# Results for crystals that contain arsenic: band gap and effective hole mass

This table holds the calculated band gap and effective hole mass of 10 crystals that contain arsenic. The calculations were done in VASP 6.6.1 at the LAK level.

| crystal | band gap (eV) | hole mass (mₑ) |
|---|---|---|
| SrCa2AsBr3 (P4/mmm) | 1.9 | 0.414 |
| AlIn3As4 (Pm) | 0.7 | 0.141 |
| AlAs (Pa-3) | 1.0 | 0.230 |
| Ga4SbAs2P (P-42m) | 0.7 | 0.121 |
| Sr3AsBr3 (Pm-3m) | 2.0 | 0.446 |
| GaAlAs2 (P3m1) | 1.6 | 0.227 |
| AlBAsN (R3m) | 1.0 | 0.303 |
| Al4SbAs3 (P-43m) | 1.4 | 0.248 |
| AlInAs2 (P-4m2) | 1.4 | 0.191 |
| AlGaInAs3 (P3m1) | 0.8 | 0.162 |

On the whole, a larger band gap tends to come with a larger effective hole mass. This does not hold for GaAlAs2 and AlBAsN. The band gap of GaAlAs2 is larger (1.6 eV against 1.0 eV), but its effective hole mass of 0.227 mₑ is smaller than the 0.303 mₑ of AlBAsN.